# Calculated density, band gap and volume per atom of crystals that contain gallium

Listed below are the density, band gap and volume per atom of 15 crystals that contain gallium. None of the values is taken from experiment: each was calculated with LDA, with VASP 6.6.1 used for the runs.

| crystal | structure | density (g/cm³) | band gap (eV) | volume per atom (Å³) |
|---|---|---|---|---|
| Ga5InSb3As3 | P3m1 | 5.643 | 0.000 | 25.8 |
| Hf3Ta2Ga3 | P6_3/mcm | 13.156 | 0.000 | 17.5 |
| GaInAs2 | P3m1 | 5.606 | 0.000 | 24.8 |
| Ga6SbAs3N2 | P3m1 | 5.762 | 0.000 | 19.0 |
| GaCuSe2 | Pmn2_1 | 5.729 | 0.000 | 21.1 |
| GaAlSb2 | Ima2 | 4.989 | 0.378 | 28.3 |
| GaInCu2O4 | P-3m1 | 6.537 | 0.649 | 11.9 |
| GaInS3 | Cm | 4.571 | 0.920 | 20.4 |
| LuAlGa2S6 | R3 | 4.764 | 1.015 | 18.6 |
| BaGaO2F | P4/mmm | 6.938 | 1.236 | 12.4 |
| ScAl6Ga3In2P12 | P1 | 3.332 | 1.435 | 21.1 |
| GaInO3 | Cmc2_1 | 6.485 | 1.540 | 11.9 |
| ZnAlGaO4 | R3m | 5.330 | 2.068 | 10.1 |
| LuGaIn2O6 | R3 | 8.086 | 2.316 | 11.7 |
| Ga3AsP2O12 | C2 | 3.958 | 3.831 | 12.5 |

As a rule, though not without exceptions, the volume per atom is smaller for those crystals whose band gap is larger. The trend does not hold for ScAl6Ga3In2P12 and Hf3Ta2Ga3: although ScAl6Ga3In2P12 has the larger band gap of the two (1.435 eV against 0.000 eV), its volume per atom of 21.1 Å³ is larger than the 17.5 Å³ of Hf3Ta2Ga3. A further exception is given by GaAlSb2 and Ga6SbAs3N2: GaAlSb2 has the larger band gap (0.378 eV against 0.000 eV), yet its volume per atom of 28.3 Å³ is larger than the 19.0 Å³ found for Ga6SbAs3N2.

Since LDA usually gives slightly smaller volumes than measured, the calculated densities are slightly too high. It should be kept in mind that such calculations cannot establish whether every crystal listed can be made. Some are known only on paper.